# Effective hole mass and minimum optical phonon frequency calculated for crystals of three elements

Listed here are 9 crystals of three elements together with their effective hole mass and minimum optical phonon frequency, which were obtained from PBEsol calculations in VASP.

| crystal | hole mass (mₑ) | min. optical phonon at Γ (cm⁻¹) |
|---|---|---|
| KBiO2 (R-3m) | 2.1 | -39.63 |
| CaPbF4 (R-3m) | 4.5 | 87.28 |
| NbAsO4 (Cmmm) | 1.6 | -260.34 |
| Ge2TeS (Cm) | 0.1 | 61.64 |
| NaLaSe2 (R-3m) | 1.1 | 109.10 |
| LuNiP (half-Heusler) | 0.2 | 214.82 |
| MgZnO2 (P6_3mc) | 0.7 | 78.14 |
| LuScO3 (R-3c) | 0.8 | -250.27 |
| Zn5Te4Se (I-4) | 0.2 | 63.50 |

No clear relation between the minimum optical phonon frequency and the effective hole mass is apparent in this table. Among these crystals, CaPbF4 has the largest effective hole mass, 4.5 mₑ, and Ge2TeS the smallest effective hole mass, 0.1 mₑ.

In the table of phonon frequencies, imaginary modes are listed as negative values. Their presence shows that the structure, as given, is not stable.